For 14 crystals of two elements, the table gives the c-axis Drude plasma energy and basal-plane product of resistivity and mean free path as we calculate them with PBEsol, using FLEUR. We take the mean atomic mass from the formula, not from the calculations.

\begin{tabular}{lrrrr}
\hline
crystal & structure & c-axis Drude plasma energy (eV) & mean atomic mass (u) & basal-plane product of resistivity and mean free path (×10⁻¹⁶ Ω m²) \\
\hline
CaPb & P4/mmm & 3.5 & 123.64 & 11.1 \\
HfTi & WC type & 3.7 & 113.18 & 13.4 \\
ZrH2 & I4/mmm & 3.9 & 31.08 & 20.3 \\
TiGa & P4/mmm & 4.3 & 58.80 & 8.4 \\
CuPt & R-3m & 5.0 & 129.31 & 6.6 \\
CuRh & P4/mmm & 5.9 & 83.23 & 4.0 \\
AuPt & R-3m & 6.3 & 196.03 & 7.2 \\
CuIr & P4/mmm & 6.3 & 127.88 & 4.1 \\
NiRu & P4/mmm & 7.1 & 79.88 & 4.3 \\
CoRh & P4/mmm & 7.3 & 80.92 & 3.6 \\
LiAg & P4/mmm & 7.6 & 57.41 & 9.4 \\
PdRu & P4/mmm & 8.2 & 103.75 & 4.5 \\
RhRu & R-3m & 8.8 & 101.99 & 3.8 \\
RhIr & P4/mmm & 9.8 & 147.56 & 3.6 \\
\hline
\end{tabular}

We see c-axis Drude plasma energy and basal-plane product of resistivity and mean free path move in opposite directions in most rows: a crystal with a higher c-axis Drude plasma energy usually has a smaller basal-plane product of resistivity and mean free path. LiAg and CuRh go against this tendency: LiAg has the higher c-axis Drude plasma energy (7.6 eV against 5.9 eV), yet its basal-plane product of resistivity and mean free path is larger, 9.4 ×10⁻¹⁶ Ω m² against 4.0 ×10⁻¹⁶ Ω m². We split the table into the 4 crystals that contain rhodium and the others. The mean basal-plane product of resistivity and mean free path is 3.8 ×10⁻¹⁶ Ω m² for the first group and 8.9 ×10⁻¹⁶ Ω m² for the second.